Calculated formation energy and band gap of crystals that contain indium

The table collects the calculated formation energy and band gap of 8 crystals that contain indium, obtained with PBE as implemented in Quantum ESPRESSO 7.5.

| crystal | formation energy (eV/atom) | band gap (eV) |
|---|---|---|
| In4SbAsN2 (Pmm2) | 0.2145 | 0.00 |
| InSb (zinc blende) | -0.1234 | 0.00 |
| GaIn2SbAs2 (Imm2) | -0.2211 | 0.00 |
| Al2InBP4 (Pm) | -0.2811 | 0.60 |
| Al2InAs2N (I-4m2) | -0.3287 | 0.00 |
| Sc2AlGaIn2N6 (Pm) | -0.6602 | 1.60 |
| Sc5In2N7 (C2/m) | -1.2589 | 0.70 |
| Ga2InBiO6 (R3) | -1.5126 | 1.90 |

Crystals with a larger band gap tend to have a lower formation energy. The tendency does not hold for Al2InBP4 and Al2InAs2N. With a band gap of 0.60 eV, Al2InBP4 exceeds Al2InAs2N (0.00 eV), but its formation energy, -0.2811 eV/atom, is higher than that of Al2InAs2N, -0.3287 eV/atom. A mean band gap of 0.00 eV is obtained for the 3 crystals that contain antimony, and one of 0.96 eV for the rest. It is generally found that PBE gives band gaps smaller than those measured.